The elastic constant C12, elastic constant C11, elastic constant C44 and density of crystals of space group I4/mmm

Here are 8 crystals of space group I4/mmm, each with its elastic constant C12, elastic constant C11, elastic constant C44 and density. None of these numbers is measured. They come from SevenNet-l3i5 calculations that I ran in SevenNet.

| crystal | C12 (GPa) | C11 (GPa) | C44 (GPa) | density (g/cm³) |
|---|---|---|---|---|
| Na | 7 | 6.7 | 4.33 | 1.040 |
| Li4CuF5 | 49 | 103.2 | 22.82 | 3.222 |
| NaLi4F5 | 29 | 103.9 | 38.20 | 2.509 |
| Cr2Ga | 140 | 162.4 | 61.00 | 7.626 |
| NbGe2 | 108 | 231.8 | 75.87 | 7.897 |
| HfTi2C3 | 151 | 462.5 | 151.44 | 7.723 |
| Fe2CoNi | 188 | 327.0 | 152.00 | 8.732 |
| Sc2AlN3 | 103 | 410.3 | 157.18 | 4.125 |

Crystals with a higher elastic constant C12 mostly turn out to have a higher density as well. Cr2Ga and NbGe2 break the pattern. With 140 GPa, Cr2Ga has the higher elastic constant C12 (against 108 GPa for NbGe2), while its density of 7.626 g/cm³ is lower than the 7.897 g/cm³ of NbGe2. If I sort the table by density, Fe2CoNi comes out on top at 8.732 g/cm³ and Na at the bottom at 1.040 g/cm³.